Calculations with revPBE in VASP were carried out for 9 elemental crystals. The table gives the resulting volume per atom and density.

| crystal | structure | volume per atom (Å³) | density (g/cm³) |
|---|---|---|---|
| Ni | diamond | 17.0 | 5.7 |
| Ba | Pm-3m | 67.0 | 3.4 |
| Pt | I4_1/amd | 17.4 | 18.6 |
| Si | fcc | 14.4 | 3.2 |
| Au | diamond | 30.2 | 10.8 |
| Ni | Pm-3n | 11.3 | 8.6 |
| As | hcp | 19.5 | 6.4 |
| Mn | I-43m | 11.3 | 8.1 |
| V | diamond | 19.4 | 4.4 |

The table does not suggest any clear connection between the volume per atom and the density. For reference, density is obtained as the mean atomic mass over the volume per atom, and multiplying by 1.6605 converts u/Å³ to g/cm³.